For 9 crystals with the cubic perovskite structure, we calculated the effective electron mass, minimum direct gap, effective hole mass and mean nearest-neighbour distance with PBEsol in Quantum ESPRESSO 7.5, and the results are listed in the table.

```
crystal  electron mass (mₑ)  minimum direct gap (eV)  hole mass (mₑ)  mean nearest-neighbour distance (Å)
CsCaBr3                 0.3                      4.7             1.3                                3.052
CaLiBr3                 0.5                      3.3             1.3                                3.012
CsSrH3                  0.4                      2.5             0.8                                2.597
BaLiH3                  0.4                      2.4             0.3                                2.137
RbCaBr3                 0.4                      4.3             1.3                                3.041
YAlO3                   0.5                      3.4             0.7                                1.992
ScAlO3                  0.6                      2.3             0.6                                1.956
BaTiO3                  0.6                      1.9             1.1                                2.154
KMgH3                   0.4                      4.6             0.6                                2.149
```

You will see that effective hole mass and mean nearest-neighbour distance tend to rise together: where the effective hole mass is larger, the mean nearest-neighbour distance is mostly larger as well. YAlO3 and KMgH3 run against this: YAlO3 has the larger effective hole mass (0.7 mₑ against 0.6 mₑ), yet its mean nearest-neighbour distance is smaller (1.992 Å against 2.149 Å). Of all the crystals listed, CsCaBr3 has the largest mean nearest-neighbour distance (3.052 Å) and ScAlO3 the smallest (1.956 Å).